### Table of mean nearest-neighbour distance and in-plane Young's modulus for sheets that contain tellurium

The table below lists the mean nearest-neighbour distance and in-plane Young's modulus of 10 sheets that contain tellurium, which we calculate with rVV10 in the unnamed code.

| crystal | mean nearest-neighbour distance (Å) | in-plane Young's modulus (N/m) |
|---|---|---|
| GeBi2Te3Se | 3.0145 | 66.00 |
| SnBi2Te2Se2 | 3.0229 | 68.43 |
| GeBi2Te2Se2 | 2.9574 | 68.67 |
| SnSb2Te2Se2 | 2.9746 | 73.57 |
| GeSb2Te3Se | 2.9640 | 73.77 |
| GeSb2Te2Se2 | 2.9079 | 75.97 |
| Sc2GeTe3Se | 2.8279 | 81.21 |
| SnAs2Te2Se2 | 2.8435 | 83.58 |
| Sc2GeTe2Se2 | 2.7638 | 84.62 |
| Sc2SnTe2Se2 | 2.8359 | 89.71 |

- Most crystals that have a higher in-plane Young's modulus show a smaller mean nearest-neighbour distance.
- The tendency does not hold for SnBi2Te2Se2 and GeBi2Te3Se. With 68.43 N/m against 66.00 N/m, SnBi2Te2Se2 has the higher in-plane Young's modulus, yet its mean nearest-neighbour distance (3.0229 Å) is larger than that of GeBi2Te3Se (3.0145 Å).
- The table places Sc2SnTe2Se2 at one end of the in-plane Young's modulus range, with 89.71 N/m, and GeBi2Te3Se at the other, with 66.00 N/m.